Below you'll find maximum shift of a host atom, outward shift of the neighbours and defect formation energy for 11 point defects in crystals that contain zinc. These are calculated values. I used UPET 0.3.1 with PET-OMat-S.

```
crystal,crystal structure,defect,max. shift of a host atom (Å),mean outward shift of neighbours (Å),defect formation energy (eV)
ZnAlInO4,R3m,"Al vacancy, cell of 48 atoms",0.375,0.31,10.397
ZnIr2Si2,P-3m1,"Si vacancy, cell of 29 atoms",0.859,0.29,1.867
ZnPdRuPb,P4mm,"Pb-on-Ru antisite, cell of 32 atoms",0.239,0.16,1.092
Ba3Zn2Au2P4,P-3m1,"P-on-Au antisite, cell of 33 atoms",0.083,0.05,0.920
ZnNi,P4/mmm,"Zn-on-Ni antisite, cell of 32 atoms",0.060,0.03,0.070
Ta4Zn5,I4/mmm,"Ta-on-Zn antisite (14-fold site), cell of 27 atoms",0.125,0.01,0.802
Mg3Zn3SeS5,P3m1,"Zn-on-Mg antisite (site 3 of 3), cell of 36 atoms",0.082,-0.07,1.229
ZnGeP2,I-42d,"P-on-Ge antisite, cell of 32 atoms",0.107,-0.10,0.885
ZnCd3Se3S,R3m,"Cd vacancy, cell of 31 atoms",0.233,-0.16,3.237
Zn3Cd3SeS5,P3m1,"Cd vacancy (site 2 of 3), cell of 35 atoms",0.163,-0.16,3.410
Sc2ZnS4,spinel,"S vacancy, cell of 27 atoms",1.237,-0.22,3.488
```

There is a rough trend. A higher defect formation energy mostly comes with a larger maximum shift of a host atom. It doesn't hold for every pair. The Zn-on-Mg antisite in Mg3Zn3SeS5 has a defect formation energy of 1.229 eV and the Ta-on-Zn antisite in Ta4Zn5 one of 0.802 eV. Still, the maximum shift of a host atom of the Zn-on-Mg antisite in Mg3Zn3SeS5 (0.082 Å) is smaller than that of the Ta-on-Zn antisite in Ta4Zn5 (0.125 Å). The highest defect formation energy in the table belongs to the Al vacancy in ZnAlInO4 (10.397 eV). The lowest belongs to the Zn-on-Ni antisite in ZnNi (0.070 eV). The defects are neutral. Their energies are for atoms exchanged with the pure elements.